## On the density, formation energy and mean nearest-neighbour distance of crystals that contain mercury

For 11 crystals that contain mercury we list here the density, formation energy and mean nearest-neighbour distance, which were obtained from calculations with r2SCAN, carried out in VASP. The mean atomic mass is listed alongside the calculated values, although it follows simply from the composition given by the formula.

| crystal | density (g/cm³) | formation energy (eV/atom) | mean nearest-neighbour distance (Å) | mean atomic mass (u) |
|---|---|---|---|---|
| MgHgS2 (P-4m2) | 4.9 | -0.92 | 2.48 | 72 |
| Hg7Te5Se2 (R3m) | 7.7 | -0.19 | 2.78 | 157 |
| KHgCO3F (P-6m2) | 5.1 | -1.59 | 1.79 | 46 |
| HgPb2TeO6 (Fm-3m) | 9.6 | -1.00 | 2.15 | 84 |
| Cu4Hg2GeSnSe8 (Amm2) | 6.4 | -0.31 | 2.46 | 92 |
| Cu2HgPbSeS3 (Cm) | 6.4 | -0.29 | 2.38 | 89 |
| Ag2HgSiTe4 (I-42m) | 6.3 | -0.14 | 2.64 | 119 |
| CdHg5Se6 (P31m) | 7.4 | -0.32 | 2.67 | 132 |
| Zn2CdHg3Te6 (P3m1) | 6.7 | -0.35 | 2.75 | 134 |
| LiHg3 (P6_3/mmc) | 11.7 | -0.21 | 2.98 | 152 |
| RbHgCO3F (P-6m2) | 5.6 | -1.58 | 1.82 | 52 |

Of the crystals listed, LiHg3 has the largest mean nearest-neighbour distance, 2.98 Å, and KHgCO3F the smallest, at 1.79 Å. A tendency can be seen between the two properties, in that a higher mean atomic mass usually comes with a larger mean nearest-neighbour distance. A departure from this tendency is seen for Cu2HgPbSeS3 and MgHgS2. Of the two, Cu2HgPbSeS3 has the higher mean atomic mass, 89 u compared with 72 u, whereas its mean nearest-neighbour distance, 2.38 Å, is smaller than the 2.48 Å of MgHgS2.